Calculated band gaps of crystals of space group P1 that contain sulfur

Listed below are 6 crystals of space group P1 that contain sulfur with their band gaps, as obtained from PBE calculations in VASP. No calculation is required for the mean atomic mass, which is fixed by the formula.

| crystal | mean atomic mass (u) | band gap (eV) |
|---|---|---|
| Li2S | 15.31 | 3.2 |
| Be3S5 | 23.42 | 1.2 |
| BeSn2S3 | 57.10 | 1.0 |
| HfSn3S8 | 65.92 | 0.9 |
| NbWS4 | 67.50 | 0.0 |
| Sn3Se2S | 91.02 | 0.6 |

Of all entries, Li2S has the largest band gap, at 3.2 eV, and NbWS4 the smallest, at 0.0 eV. Crystals with a larger band gap tend to have a lower mean atomic mass. An exception to this tendency is Sn3Se2S: its band gap is larger than that of NbWS4 (0.6 eV against 0.0 eV), yet its mean atomic mass is higher (91.02 u against 67.50 u).